We calculate the minimum direct gap and maximum zone-centre phonon frequency without LO shift of 10 crystals of three elements. We use PBEsol and run the calculations in GPAW 26.7.0. The table below shows the results. The mean atomic mass is not a calculated result. It follows from the formula alone.

| crystal | mean atomic mass (u) | minimum direct gap (eV) | max. phonon at Γ, no LO shift (cm⁻¹) |
|---|---|---|---|
| NaAlH4 (P4_2/nmc) | 9.0 | 3.85 | 1768.53 |
| SiGeO4 (F-43m) | 27.5 | 3.98 | 1160.64 |
| SiSnC2 (R3m) | 42.7 | 2.12 | 807.30 |
| HfSO (P2_13) | 75.5 | 3.46 | 606.06 |
| K2PdF6 (Fm-3m) | 33.2 | 2.16 | 586.16 |
| K2CaF4 (I4/mmm) | 27.8 | 6.00 | 453.18 |
| SrCaF4 (P4/mmm) | 33.9 | 6.91 | 372.33 |
| SrPbF4 (P4/mmm) | 61.8 | 4.79 | 339.41 |
| ZnHg2Te3 (C2) | 141.6 | 0.72 | 197.11 |
| Rb3I2Br (P4/mmm) | 98.4 | 3.54 | 99.36 |

The table shows a trend. The mean atomic mass is usually lower in crystals whose maximum zone-centre phonon frequency without LO shift is higher. An exception is SiSnC2 against K2CaF4: SiSnC2 has the higher maximum zone-centre phonon frequency without LO shift of the two (807.30 cm⁻¹ against 453.18 cm⁻¹), yet its mean atomic mass of 42.7 u is higher than that of K2CaF4 (27.8 u). Another exception comes from HfSO and SrCaF4. The maximum zone-centre phonon frequency without LO shift of HfSO is 606.06 cm⁻¹, and that of SrCaF4 is 372.33 cm⁻¹. So HfSO has the higher maximum zone-centre phonon frequency without LO shift. Still, its mean atomic mass of 75.5 u is higher than the 33.9 u of SrCaF4. The maximum zone-centre phonon frequency without LO shift ranges from 99.36 cm⁻¹ for Rb3I2Br to 1768.53 cm⁻¹ for NaAlH4.